The following table contains calculated density of states near the Fermi level, net spin moment per atom and degree of spin polarisation near the Fermi level for 8 crystals of two elements. The calculations were done with WC in ABINIT. Before these calculations, I relaxed all structures with PBEsol.

\begin{tabular}{lrrrr}
\hline
crystal & structure & DOS within 0.2 eV of the Fermi level (states/eV per atom) & net moment per atom (μB) & degree of spin polarisation (\%) \\
\hline
CoSi & P4/mmm & 0.5 & 0.219 & 9.1 \\
MnCo & P4/mmm & 1.1 & 0.424 & 33.7 \\
FeB2 & P6/mmm & 0.6 & 0.238 & 48.6 \\
CrB2 & P6/mmm & 0.9 & 0.340 & 54.4 \\
CoPt & P4/mmm & 1.1 & 1.103 & 62.0 \\
CoAg & P4/mmm & 1.1 & 0.877 & 71.7 \\
CoPd & P4/mmm & 1.2 & 1.116 & 76.3 \\
MnCo & CsCl type & 0.8 & 2.002 & 82.4 \\
\hline
\end{tabular}

There is a general tendency for the net spin moment per atom to be larger when the degree of spin polarisation near the Fermi level is higher. The tendency does not hold for FeB2 and MnCo (P4/mmm). The degree of spin polarisation near the Fermi level of FeB2 is higher (48.6 %, against 33.7 % for MnCo (P4/mmm)). Its net spin moment per atom is smaller (0.238 μB, against 0.424 μB). I obtain the highest degree of spin polarisation near the Fermi level for MnCo (CsCl type), with 82.4 %, and the lowest for CoSi, with 9.1 %.